Using ABINIT, the surface energy, density of states near the Fermi level and work function of 10 films with (010) faces were calculated with PBEsol. The results are set out in the table below.

| crystal | crystal structure | film | surface energy (J/m²) | DOS within 0.2 eV of the Fermi level (states/eV per atom) | work function (eV) |
|---|---|---|---|---|---|
| WMo(010) | Cmme | 6.7 Å | 3.4 | 0.8 | 4.9 |
| CeSi(010) | Pnma | 3.8 Å | 1.2 | 4.0 | 2.8 |
| NbWMo(010) | Fmm2 | 6.8 Å | 3.2 | 1.0 | 4.8 |
| PdPt5Ge3(010) | Amm2 | 11.6 Å | 1.6 | 0.3 | 5.1 |
| Hf2TiC3(010) | Immm | 9.0 Å | 1.9 | 0.2 | 4.3 |
| ZrTiC2(010) | Pmmn | 9.0 Å | 1.7 | 0.2 | 4.2 |
| TiNbMo2(010) | Imm2 | 4.4 Å | 2.6 | 1.3 | 4.4 |
| ZrSi(010) | Cmcm | 19.8 Å | 2.2 | 0.6 | 3.2 |
| Ba3Al2Si2(010) | Immm | 12.5 Å | 0.8 | 0.7 | 3.1 |
| Nb2AsP(010) | Imm2 | 5.1 Å | 2.8 | 0.9 | 4.5 |

In this table, density of states near the Fermi level and surface energy show no clear relation to each other. Averaged over the 3 crystals that contain silicon, the density of states near the Fermi level is 1.8 states/eV per atom. Over the remaining crystals it is 0.7 states/eV per atom.